## Table of net spin moment per atom and band gap for crystals of three elements

For 9 crystals of three elements, the net spin moment per atom and band gap were calculated with PBE+U in GPAW 26.7.0. The results are listed in the table below. The structures were not relaxed with the method used here but were obtained earlier with PBEsol.

```
crystal   structure  net moment per atom (μB)  band gap (eV)
ZrV3O8         C2/m                      0.25           0.86
MnSeO4         Cmcm                      0.83           1.28
Li2FeO3        C2/m                      0.67           0.00
FePO3           R3m                      0.00           1.49
Li2FeS3        C2/m                      0.67           0.00
Zn5CuO6        P3m1                      0.00           0.00
TlCuF4         R-3m                      0.11           0.00
Li2FeSe3       C2/m                      0.67           0.00
GaFe3O6          R3                      1.50           0.65
```

Knowing the net spin moment per atom of a crystal in this table does not allow a useful estimate of its band gap.